Density of states near the Fermi level and Fermi velocity of crystals of two elements: calculated values

Calculations were carried out with VASP 6.6.1 at the r2SCAN level for 15 crystals of two elements. The density of states near the Fermi level and Fermi velocity obtained are listed below. Structural relaxation had been performed with LDA before the calculations reported here. The mean atomic mass is not a result of the calculations but follows directly from the chemical formula.

| crystal | mean atomic mass (u) | DOS within 0.2 eV of the Fermi level (states/eV per atom) | mean Fermi velocity (×10⁵ m/s) |
|---|---|---|---|
| MnCo2 (CdI2 type) | 57.60 | 1.428 | 3.08 |
| Ce3Sn (Cu3Au type) | 134.77 | 1.873 | 2.15 |
| Ag3Bi (Cu3Au type) | 133.15 | 0.277 | 11.40 |
| AlRu (CsCl type) | 64.03 | 0.732 | 5.96 |
| Pd3Sn (P-6m2) | 109.49 | 0.648 | 4.29 |
| VNi2 (Immm) | 56.11 | 0.776 | 3.80 |
| FeO (rock salt) | 35.92 | 0.543 | 3.63 |
| CuO (P4_2/mmc) | 39.77 | 0.546 | 3.01 |
| TiN (rock salt) | 30.94 | 0.383 | 7.68 |
| PbC (NiAs type) | 109.61 | 0.427 | 7.46 |
| SeS (P4/mmm) | 55.52 | 0.453 | 15.09 |
| ZnPt3 (Cu3Au type) | 162.66 | 0.784 | 4.85 |
| MnCu2 (P-3m1) | 60.68 | 0.960 | 3.63 |
| CoAg (WC type) | 83.40 | 0.488 | 5.63 |
| CoO (rock salt) | 37.47 | 1.660 | 1.03 |

The extremes of the density of states near the Fermi level are given by Ce3Sn with 1.873 states/eV per atom at the upper end and by Ag3Bi with 0.277 states/eV per atom at the lower end. Where the density of states near the Fermi level is higher, the Fermi velocity is mostly lower. A departure from this tendency is seen for ZnPt3 and CuO. Although the density of states near the Fermi level of ZnPt3 (0.784 states/eV per atom) is higher than that of CuO (0.546 states/eV per atom), its Fermi velocity is higher, at 4.85 ×10⁵ m/s against 3.01 ×10⁵ m/s. For AlRu relative to FeO, too, the tendency is not observed. With 0.732 states/eV per atom against 0.543 states/eV per atom, the density of states near the Fermi level of AlRu is higher, whereas its Fermi velocity of 5.96 ×10⁵ m/s is higher than the value of 3.63 ×10⁵ m/s found for FeO. The 3 crystals that contain cobalt have a mean density of states near the Fermi level of 1.192 states/eV per atom, while the mean for the others is 0.700 states/eV per atom.